**Crystals of four elements: minimum direct gap and mean nearest-neighbour distance**

Listed below are 13 crystals of four elements with their minimum direct gap and mean nearest-neighbour distance. These are calculated values, obtained with r2SCAN in GPAW.

\begin{tabular}{lrrr}
\hline
crystal & structure & minimum direct gap (eV) & mean nearest-neighbour distance (Å) \\
\hline
MgSnPbTe3 & P3m1 & 0.8 & 3.1018 \\
Cs2AgSbBr6 & Fm-3m & 2.2 & 3.0394 \\
AlCd2AgTe4 & I-42m & 1.4 & 2.7040 \\
Zr2Sn2SeS7 & Cm & 0.6 & 2.5528 \\
HfZnCu2Se4 & I-42m & 1.2 & 2.4459 \\
BeCdTeSe & Pmm2 & 1.5 & 2.4455 \\
SrAl2B2Se7 & R32 & 2.3 & 2.1246 \\
LaTiNO2 & I2\_12\_12\_1 & 1.7 & 2.0807 \\
Na2ZnSiO4 & Pc & 4.1 & 1.8415 \\
Si2GeSnO8 & Cmm2 & 3.4 & 1.8163 \\
YNbSi2O8 & I-4m2 & 3.2 & 1.7219 \\
SiGeSnO6 & P1 & 3.8 & 1.7029 \\
SiGeN2O & Cc & 4.5 & 1.6985 \\
\hline
\end{tabular}

The minimum direct gap ranges from 0.6 eV for Zr2Sn2SeS7 to 4.5 eV for SiGeN2O. There is a general tendency for the mean nearest-neighbour distance to be smaller where the minimum direct gap is larger. An exception can be seen in Cs2AgSbBr6, whose minimum direct gap (2.2 eV) is larger than that of HfZnCu2Se4 (1.2 eV), while its mean nearest-neighbour distance (3.0394 Å) is larger than that of HfZnCu2Se4 (2.4459 Å). Another exception is Na2ZnSiO4, whose minimum direct gap of 4.1 eV is larger than that of YNbSi2O8 (3.2 eV), while its mean nearest-neighbour distance (1.8415 Å) is nonetheless larger than the value for YNbSi2O8 (1.7219 Å). Of the crystals in the table, 5 contain silicon. Their mean minimum direct gap is 3.8 eV, while that of the others is 1.5 eV.